Computed net spin moment per atom and degree of spin polarisation near the Fermi level of selected crystals that contain manganese

The table lists the net spin moment per atom and degree of spin polarisation near the Fermi level of 8 crystals that contain manganese, calculated with MS2 in GPAW. The crystal structures had been relaxed with PBEsol before these calculations. Values of the mean atomic mass follow from the composition and were not obtained from the calculations.

```
crystal     structure  net moment per atom (μB)  degree of spin polarisation (%)  mean atomic mass (u)
MnBi        NiAs type                      1.78                              6.3                131.96
MnGaPt2       Heusler                      1.06                             14.1                128.71
MnMo             Cmmm                      0.66                             29.8                 75.44
Cs2MnTlCl6      Fm-3m                      0.40                            100.0                 73.78
Cs2MnTlF6       Fm-3m                      0.40                            100.0                 63.91
MnGaCo2       Heusler                      1.01                             82.8                 60.63
Cs2MnTlH6       Fm-3m                      0.40                             98.7                 53.12
MnSi            P2_13                      0.50                             98.5                 41.51
```

There is a tendency for the net spin moment per atom to be smaller in crystals whose degree of spin polarisation near the Fermi level is higher. This does not hold for MnGaCo2 and MnMo: MnGaCo2 has the higher degree of spin polarisation near the Fermi level of the two, 82.8 % compared with 29.8 %, while its net spin moment per atom of 1.01 μB is larger than the 0.66 μB of MnMo. Averaged over the 3 crystals that contain caesium, the net spin moment per atom is 0.40 μB, compared with 1.00 μB for the remaining crystals.